The table lists the change in volume per atom and distance to the site's neighbours of 14 point defects in crystals that contain sulfur, as calculated with rVV10 in the unnamed plane-wave code.

```
crystal   crystal structure                      defect  change in volume (%)  mean distance to neighbours (Å)
ReWTeS3              P2_1/m  Cl-doped, cell of 24 atoms                −0.089                             2.83
Ga3Se2S                P3m1  As-doped, cell of 36 atoms                −0.373                             2.43
Sb2AsS2                C2/m   I-doped, cell of 30 atoms                 2.831                             3.00
WS2                P6_3/mmc  Mn-doped, cell of 24 atoms                −0.766                             2.35
WMoSe2S2                 Pm   N-doped, cell of 24 atoms                −1.054                             2.02
ZrHfTiS6               P3m1  Sb-doped, cell of 36 atoms                 1.398                             2.88
WMoTe2S2               P3m1                    12.5% As                 0.449                             2.57
ZrPtTeS3               P3m1                    16.7% As                 0.923                             2.52
Bi2Te2S                R-3m   I-doped, cell of 35 atoms                 1.097                             3.28
NbS3                    P-1   W-doped, cell of 32 atoms                −1.548                             2.56
ZrHf3S8                C2/m                    6.25% As                −0.029                             2.71
PtS2              CdI2 type                     11.1% V                 0.316                             2.42
GaTlSeS               P-6m2                      25% Pb                 5.527                             2.81
Pt3Se2S4              P-3m1                    16.7% Bi                 3.960                             2.86
```

A tendency can be seen for the change in volume per atom to be larger in crystals whose distance to the site's neighbours is larger. An exception is found for Cl-doped ReWTeS3 and ZrPtTeS3 with 16.7% As: the distance to the site's neighbours of Cl-doped ReWTeS3 is larger (2.83 Å against 2.52 Å), yet its change in volume per atom is smaller (−0.089 % against 0.923 %).

Of all crystals in the table, N-doped WMoSe2S2 has the smallest distance to the site's neighbours (2.02 Å) and I-doped Bi2Te2S the largest (3.28 Å). The distance to the site's neighbours of Cl-doped ReWTeS3, 2.83 Å, is close to that of Pt3Se2S4 with 16.7% Bi, 2.86 Å. The change in volume per atom, however, is −0.089 % for Cl-doped ReWTeS3 and 3.960 % for Pt3Se2S4 with 16.7% Bi. A mean distance to the site's neighbours of 2.44 Å is found for the 4 crystals that contain tungsten, compared with 2.75 Å for the rest.